# Summary of density, minimum optical phonon frequency and maximum zone-centre phonon frequency without LO shift for crystals that contain bismuth

This memo covers 10 crystals that contain bismuth. Their density, minimum optical phonon frequency and maximum zone-centre phonon frequency without LO shift were calculated with VASP 6.6.1 using PBEsol, and the results are tabulated below.

```
crystal,density (g/cm³),min. optical phonon at Γ (cm⁻¹),"max. phonon at Γ, no LO shift (cm⁻¹)"
AlBBiAs (R3m),6.1,64.32,600
BaSrBi (Imm2),5.9,39.63,110
Ca3BiAs (Pm-3m),4.1,-34.23,309
ZnPbBi2O6 (R3),9.3,84.91,534
MgPdBi (half-Heusler),8.5,133.69,203
Ca3Ag3BiP2 (P-6),6.2,62.58,239
BiPO4 (I4_1/a),7.2,80.81,929
Na6BiAs (P-6m2),3.2,44.08,207
MgBi (WC type),7.2,112.05,201
K4Ag2BiAs (Amm2),4.3,51.34,212
```

Crystals whose minimum optical phonon frequency is higher mostly show a higher density as well. This does not hold for every pair. AlBBiAs has the higher minimum optical phonon frequency (64.32 cm⁻¹ against 62.58 cm⁻¹ for Ca3Ag3BiP2), yet its density is lower: 6.1 g/cm³ against 6.2 g/cm³. The density ranges from 3.2 g/cm³ for Na6BiAs to 9.3 g/cm³ for ZnPbBi2O6.

Where the table gives a phonon frequency below zero, this is an imaginary frequency, and the structure cannot be regarded as stable in this form.